## Calculated effective electron mass and lattice parameter c of crystals of space group I4_1/amd that contain oxygen

For 6 crystals of space group I4_1/amd that contain oxygen, the table shows effective electron mass and lattice parameter c. These are results of SCAN calculations run in VASP. The column of mean atomic mass needs no calculation, only the formula.

\begin{tabular}{lrrr}
\hline
crystal & electron mass (mₑ) & c (Å) & mean atomic mass (u) \\
\hline
HfO2 & 0.603 & 10.473 & 70.16 \\
SnO2 & 0.239 & 10.216 & 50.24 \\
ZrO2 & 0.641 & 10.700 & 41.07 \\
LiInO2 & 0.302 & 9.264 & 38.44 \\
TiO2 & 0.619 & 9.561 & 26.62 \\
SiO2 & 0.422 & 8.433 & 20.03 \\
\hline
\end{tabular}

ZrO2 has the largest lattice parameter c in the table, at 10.700 Å, and SiO2 the smallest, at 8.433 Å. Crystals with a larger lattice parameter c mostly have a higher mean atomic mass as well. Not every pair follows the tendency. ZrO2 has a larger lattice parameter c than HfO2 (10.700 Å and 10.473 Å), but its mean atomic mass is lower (41.07 u and 70.16 u). TiO2 9.561 Å, ZrO2 10.700 Å, HfO2 10.473 Å: one element goes down the group, and the lattice parameter c goes up and down.